The table lists effective electron mass, band gap and volume per atom for 7 crystals that contain germanium, calculated with PBE in VASP. Mean atomic mass is not a calculated result. It follows from the formula.

```
crystal,structure,mean atomic mass (u),electron mass (mₑ),band gap (eV),volume per atom (Å³)
TiGeO4,P-42_1m,30.7,1.454,1.46,10.24
KNaGeF6,F-43m,27.6,0.690,5.69,15.82
Mg2TiGeO6,Cc,26.5,0.521,3.48,12.49
HfSi2GeO8,Pmmm,36.3,0.408,1.62,9.77
Si2GeSnO8,Cmm2,31.3,0.290,2.10,9.53
Hf2GeSn3N8,Pm,64.1,0.220,0.73,16.43
Cs2Ge2Br3Cl3,P-4m2,75.7,0.170,0.91,33.18
```

The largest band gap in the table belongs to KNaGeF6 (5.69 eV), the smallest to Hf2GeSn3N8 (0.73 eV). Mean atomic mass and band gap tend to move in opposite directions: where mean atomic mass is higher, band gap is usually smaller. Compare KNaGeF6 and Mg2TiGeO6: mean atomic mass is 27.6 u and 26.5 u, band gap is 5.69 eV and 3.48 eV. So KNaGeF6 has the higher mean atomic mass but the larger band gap. PBE usually underestimates band gaps compared with measurement.